### Crystals of space group P-3m1 and their calculated maximum atomic spin moment, mean nearest-neighbour distance and density

The maximum atomic spin moment, mean nearest-neighbour distance and density of 13 crystals of space group P-3m1 were calculated with PBE, using VASP, and are collected in the table. Unlike the other quantities, the mean atomic mass is obtained from the formula rather than from the calculations. PBE usually gives volumes slightly larger than measured, and hence densities slightly too low.

| crystal | max. spin moment of an atom (μB) | mean nearest-neighbour distance (Å) | mean atomic mass (u) | density (g/cm³) |
|---|---|---|---|---|
| Cs2MnNiI6 | 4.303 | 3.0717 | 114 | 4.6 |
| NbMnBi2 | 3.578 | 2.8525 | 141 | 9.9 |
| YMn2Sb2 | 3.756 | 2.7929 | 88 | 6.0 |
| CaMn2Sb2 | 3.832 | 2.7622 | 79 | 5.1 |
| MnPtSe2 | 3.725 | 2.6586 | 102 | 9.0 |
| FeNi2Ir | 2.737 | 2.5378 | 91 | 12.3 |
| MnFe2Ni9 | 3.313 | 2.4989 | 58 | 8.6 |
| FeCo2 | 2.459 | 2.4804 | 58 | 8.6 |
| CoCu | 1.633 | 2.4669 | 61 | 8.9 |
| Co2NiRu3 | 1.094 | 2.4413 | 80 | 10.6 |
| Ti2CrN3 | 2.282 | 2.0973 | 32 | 5.6 |
| Na2CoNiO4 | 0.773 | 2.0697 | 28 | 4.7 |
| Na2VF6 | 0.963 | 1.9955 | 23 | 3.0 |

Crystals with a larger maximum atomic spin moment tend to have a larger mean nearest-neighbour distance. Comparing CaMn2Sb2 with NbMnBi2 gives a counterexample. The maximum atomic spin moment of CaMn2Sb2 (3.832 μB) exceeds that of NbMnBi2 (3.578 μB), while the mean nearest-neighbour distance of CaMn2Sb2 (2.7622 Å) is smaller than that of NbMnBi2 (2.8525 Å).

Cs2MnNiI6 has the largest maximum atomic spin moment in the table (4.303 μB), and Na2CoNiO4 the smallest maximum atomic spin moment (0.773 μB). The 6 crystals that contain manganese have a mean maximum atomic spin moment of 3.751 μB, the others one of 1.706 μB.